The electron affinity and band gap of films that contain phosphorus

Below are 11 films that contain phosphorus with their electron affinity and band gap, each calculated with LDA using GPAW 26.7.0. We took the structures as relaxed with PBE and did not relax them again.

| crystal | crystal structure | film | electron affinity (eV) | band gap (eV) |
|---|---|---|---|---|
| ZnGeP2(110) | I-42d | 5.8 Å | 5.3 | 0.278 |
| Al2Ga3As3P2(100) | Imm2 | 6.0 Å | 5.0 | 0.399 |
| InP(110) | zinc blende | 6.3 Å | 4.7 | 0.671 |
| AlGa4P5(010) | Imm2 | 9.7 Å | 4.6 | 0.960 |
| Si2P2O(010) | Cmc2_1 | 12.7 Å | 4.2 | 0.993 |
| Ga4As3P(010) | Cm | 8.0 Å | 4.1 | 1.103 |
| GaInSbP(11-20) | R3m | 8.6 Å | 4.1 | 0.832 |
| GaInAsP(11-20) | P3m1 | 4.1 Å | 4.0 | 1.792 |
| In3SbP2(11-20) | P3m1 | 4.4 Å | 3.9 | 1.451 |
| AlInP2(11-20) | R3m | 4.0 Å | 3.8 | 2.032 |
| Al2PN(11-20) | R3m | 3.5 Å | 3.2 | 2.737 |

The electron affinity is largest for ZnGeP2(110), with 5.3 eV, and smallest for Al2PN(11-20), with 3.2 eV. Crystals with a larger electron affinity mostly have a smaller band gap, though the trend is not strict. The trend does not hold for Si2P2O(010) and GaInSbP(11-20). With 4.2 eV against 4.1 eV, Si2P2O(010) has the larger electron affinity, and still its band gap, at 0.993 eV, is larger than that of GaInSbP(11-20), at 0.832 eV.